The table below lists the shear modulus, minimum optical phonon frequency, volume per atom and formation energy of 18 crystals that contain vanadium, calculated with PET-OMat-S in UPET.

```
crystal     structure  shear modulus (GPa)  min. optical phonon at Γ (cm⁻¹)  volume per atom (Å³)  formation energy (eV/atom)
TiTa2VC4         Pmmm                  181                           117.50                10.517                       -0.67
Ta2VCN2          Amm2                  159                           163.08                11.158                       -0.85
VW2MoSi8         Cmmm                  153                           106.30                13.480                       -0.40
Zr2VCN2         P-3m1                  143                           146.65                11.366                       -1.20
Hf2TiVN4         P4mm                  134                           104.63                10.671                       -1.59
VFe7B4           Cmm2                  130                            68.59                 9.149                       -0.34
Nb3V2N5          R-3m                  101                            35.60                10.152                       -0.95
TiVCo2Si2      P2_1/m                   99                           134.80                12.530                       -0.71
TiVSi4           Amm2                   83                           174.51                13.734                       -0.43
ZrVRuN3           P-6                   73                           107.74                10.842                       -0.41
VPtSiGe            Pm                   64                            80.37                15.332                       -0.38
VCo2Si2        I4/mmm                   61                           116.02                12.507                       -0.35
Ti3VAl6Ni2       P2/m                   58                            76.05                14.507                       -0.43
V3Cu2          I4/mmm                   58                           134.54                12.894                        0.03
VCu2             Immm                   56                           140.92                12.239                        0.12
TaNbV            Imma                   44                           122.37                17.040                        0.03
V6GaPb           Pm-3                   18                            78.78                14.855                        0.04
V3Al3P8            R3                   12                            64.37                22.101                       -0.13
```

On the whole, the shear modulus runs against the formation energy: where the formation energy is higher, the shear modulus is usually lower. One departure from the trend: VFe7B4 has a higher formation energy than Ti3VAl6Ni2 (-0.34 eV/atom versus -0.43 eV/atom), while its shear modulus is higher (130 GPa versus 58 GPa).